# On the mean nearest-neighbour distance and density of crystals that contain hafnium

r2SCAN calculations in VASP give the mean nearest-neighbour distance and density shown below for 12 crystals that contain hafnium. Only the mean atomic mass is not a calculated quantity, as it is set by the formula.

| crystal | mean nearest-neighbour distance (Å) | mean atomic mass (u) | density (g/cm³) |
|---|---|---|---|
| HfSiO4 (P-3m1) | 1.74 | 45 | 3.4 |
| HfVO4 (Pmc2_1) | 1.85 | 49 | 4.6 |
| HfSiGe2O8 (P2/m) | 1.87 | 40 | 6.9 |
| HfTiO4 (Pmmn) | 1.97 | 48 | 7.7 |
| HfSnO4 (Pmn2_1) | 2.07 | 60 | 8.1 |
| NaHfNbPbO6 (F-43m) | 2.16 | 60 | 7.5 |
| ZrHf3Ti2N6 (C2/m) | 2.18 | 67 | 10.1 |
| Hf3Ni2Si3 (Cmcm) | 2.44 | 92 | 10.2 |
| HfNiSi (half-Heusler) | 2.49 | 88 | 9.3 |
| Zr2HfTiSi4Ge4 (C2) | 2.65 | 68 | 6.8 |
| Hf2Te3Se (Pm) | 2.78 | 136 | 7.3 |
| MgHfHg6 (P-6m2) | 3.01 | 176 | 13.6 |

Broadly, a crystal with a higher mean atomic mass also has a larger mean nearest-neighbour distance. Compared with Zr2HfTiSi4Ge4, Hf3Ni2Si3 has a higher mean atomic mass (92 u, 68 u) and still a smaller mean nearest-neighbour distance (2.44 Å, 2.65 Å). Of all entries, MgHfHg6 has the largest mean nearest-neighbour distance, at 3.01 Å, and HfSiO4 the smallest, at 1.74 Å.